Below are the formation energy and longitudinal speed of sound for 13 crystals of two elements. All values come from PET-MAD-S 1.6 calculations that I ran in UPET 0.3.1.

\begin{tabular}{lrr}
\hline
crystal & formation energy (eV/atom) & longitudinal speed of sound (km/s) \\
\hline
PdPb4 (Ccce) & -0.1570 & 2.265 \\
CaPb2 (Pnma) & -0.4331 & 2.388 \\
CdTe (zinc blende) & -0.5825 & 2.926 \\
W5Se8 (C2/m) & -0.3777 & 3.881 \\
AlW7 (P2/m) & 0.0135 & 4.733 \\
TaAs2 (I4/mmm) & -0.2205 & 4.793 \\
Ge9C (R3m) & 0.2707 & 5.014 \\
BeSe (zinc blende) & -0.9379 & 5.970 \\
AlP (NiAs type) & -0.4358 & 7.249 \\
ZrN (rock salt) & -1.9779 & 7.327 \\
Ti4Al3 (P6/mmm) & -0.3871 & 7.414 \\
NbC (NiAs type) & -0.6185 & 8.115 \\
Si5C7 (Pm) & 0.4848 & 11.946 \\
\hline
\end{tabular}

Longitudinal speed of sound and formation energy do not appear to be related in any obvious way here. ZrN and Ti4Al3 differ little in longitudinal speed of sound (7.327 km/s versus 7.414 km/s) and clearly in formation energy (−1.9779 eV/atom versus −0.3871 eV/atom).